# Computed density, maximum zone-centre phonon frequency without LO shift and mean nearest-neighbour distance across crystals of space group C222

We calculated the density, maximum zone-centre phonon frequency without LO shift and mean nearest-neighbour distance for 9 crystals of space group C222 using MACE-MPA-0 in MACE, and the results are gathered in the table. The mean atomic mass column is derived from the formula and is not a computed property.

```
crystal      mean atomic mass (u)  density (g/cm³)  max. phonon at Γ, no LO shift (cm⁻¹)  mean nearest-neighbour distance (Å)
Hf2CoNi3Si4                  70.4            8.596                                479.02                                2.379
Hf2CoPt3Si4                 111.3           12.222                                501.24                                2.440
Ti2SnO6                      34.5            2.673                                868.81                                1.834
Hf2CoPd3Si4                  84.8            9.352                                491.53                                2.443
Ge2CO6                       28.1            3.491                               1066.47                                1.556
Ti2NbVO8                     30.6            4.109                                769.29                                1.974
GaGe2Sb3Se8                  86.6            5.633                                172.89                                2.766
Hf2TiVO8                     48.6            6.246                                777.90                                1.990
TiAl8Au3                     71.2            6.619                                314.85                                2.715
```

The maximum zone-centre phonon frequency without LO shift spans a range from 172.89 cm⁻¹ for GaGe2Sb3Se8 up to 1066.47 cm⁻¹ for Ge2CO6, which mark the lowest and highest values in the set. There is a general tendency for a larger mean nearest-neighbour distance to go with a lower maximum zone-centre phonon frequency without LO shift. Do not expect it to hold for every pair. The trend does not hold for Hf2CoPt3Si4 compared with Hf2CoNi3Si4. Although Hf2CoPt3Si4 has the larger mean nearest-neighbour distance, 2.440 Å against 2.379 Å, its maximum zone-centre phonon frequency without LO shift of 501.24 cm⁻¹ is higher than the 479.02 cm⁻¹ of Hf2CoNi3Si4. The maximum zone-centre phonon frequency without LO shift climbs steadily through Hf2CoNi3Si4 479.02 cm⁻¹, Hf2CoPd3Si4 491.53 cm⁻¹, Hf2CoPt3Si4 501.24 cm⁻¹, where only one element changes, each time to the next one down the same group. Averaged over the 4 crystals that contain oxygen, the maximum zone-centre phonon frequency without LO shift is 870.62 cm⁻¹, compared with 391.91 cm⁻¹ for the rest.